Calculations with PET-MAD-S 1.6 in UPET were carried out for 8 crystals that contain tin, and the resulting formation energy, density and mean nearest-neighbour distance are collected in the table. The mean atomic mass in the table is not a result of the calculations but follows directly from the formula.

```
crystal     structure  formation energy (eV/atom)  density (g/cm³)  mean nearest-neighbour distance (Å)  mean atomic mass (u)
Si10Ge5Sn          P1                       0.035              3.6                                2.379                 47.67
SnS2            Fd-3m                      −0.521              4.3                                2.579                 60.94
Sn2TeS3          Imm2                      −0.394              4.9                                2.637                 76.87
Ge5Sn3          P-43m                       0.036              5.4                                2.564                 89.91
CdHgSn3Se5         Cm                      −0.407              6.8                                2.821                106.40
Cu3AuSn4           C2                      −0.017              9.0                                2.601                107.81
AgSn        NiAs type                       0.108              8.1                                2.837                113.29
AuSn2Pb2         Aea2                      −0.017             10.1                                2.924                169.76
```

In terms of mean nearest-neighbour distance, AuSn2Pb2 comes out on top with 2.924 Å, and Si10Ge5Sn at the bottom with 2.379 Å. A larger mean nearest-neighbour distance mostly goes together with a higher mean atomic mass in this table. A counterexample is given by SnS2 and Ge5Sn3. Although SnS2 has the larger mean nearest-neighbour distance (2.579 Å against 2.564 Å), a lower mean atomic mass is obtained for it (60.94 u against 89.91 u).